**Shear modulus, band gap, minimum optical phonon frequency and maximum zone-centre phonon frequency without LO shift: values for crystals of space group Cm that contain lead**

The following entries cover 6 crystals of space group Cm that contain lead. Their shear modulus, band gap, minimum optical phonon frequency and maximum zone-centre phonon frequency without LO shift are calculated values, obtained with PBE in the unnamed plane-wave code.

| crystal | shear modulus (GPa) | band gap (eV) | min. optical phonon at Γ (cm⁻¹) | max. phonon at Γ, no LO shift (cm⁻¹) |
|---|---|---|---|---|
| Zn3PbTe2SeS | 13.50 | 0.9 | 33.37 | 278.0 |
| CdPb4Te2Se3 | 13.40 | 0.6 | 25.93 | 136.4 |
| GePb4Te2Se3 | 10.54 | 0.5 | 29.53 | 173.0 |
| Si2Ge3Pb | 36.60 | 0.0 | 47.02 | 371.9 |
| Na2Au2GePb | 15.26 | 0.0 | 38.80 | 177.0 |
| Si5Sn2Pb | 34.58 | 0.0 | 43.05 | 402.0 |

As a rule, though not without exceptions, the crystals whose minimum optical phonon frequency is higher have the smaller band gap. The tendency does not hold for Zn3PbTe2SeS and CdPb4Te2Se3. With a minimum optical phonon frequency of 33.37 cm⁻¹, Zn3PbTe2SeS exceeds CdPb4Te2Se3 (25.93 cm⁻¹), while its band gap of 0.9 eV is larger than the 0.6 eV of CdPb4Te2Se3. Averaged over the 3 crystals that contain selenium, the band gap is 0.7 eV. The remaining crystals average 0.0 eV.